For 10 crystals that contain tin, the formation energy, mean nearest-neighbour distance and density listed here come from calculations with PBEsol, carried out in VASP. The mean atomic mass listed in the table is not a result of the calculations. It follows directly from the chemical formula.

```
crystal              formation energy (eV/atom)  mean atomic mass (u)  mean nearest-neighbour distance (Å)  density (g/cm³)
GaAu4Sn (R3)                             −0.063                 162.7                                 2.78             14.6
CuPd2Sn3 (R-3c)                          −0.387                 105.4                                 2.65              9.0
Cs2Rb2Au7Sn2 (R3m)                       −0.308                 157.9                                 2.93              8.7
Hg4SnS5 (R-3m)                           −0.166                 108.1                                 2.71              8.6
GeSnBi2Te5 (P1)                          −0.156                 138.6                                 2.95              7.1
GaSn4 (Ccce)                              0.033                 108.9                                 2.88              7.0
SrRu2SnO6 (Fm-3m)                        −1.413                  50.4                                 2.12              7.0
HfSn3Se8 (R-3m)                          −0.542                  97.2                                 2.69              6.2
Li2Sn2O5 (Ccc2)                          −1.681                  36.8                                 1.94              4.0
CsKSnCl6 (P4_2/mmc)                      −1.551                  55.9                                 2.70              3.2
```

At one end of the range stands GaSn4, whose formation energy of 0.033 eV/atom is the highest here. At the other end is Li2Sn2O5, with −1.681 eV/atom. There is a general trend linking the two properties. Crystals whose formation energy is higher mostly have a mean atomic mass that is higher too. GaSn4 and Cs2Rb2Au7Sn2 go against the tendency: GaSn4 has the higher formation energy of the two (0.033 eV/atom against −0.308 eV/atom), while its mean atomic mass is lower (108.9 u against 157.9 u).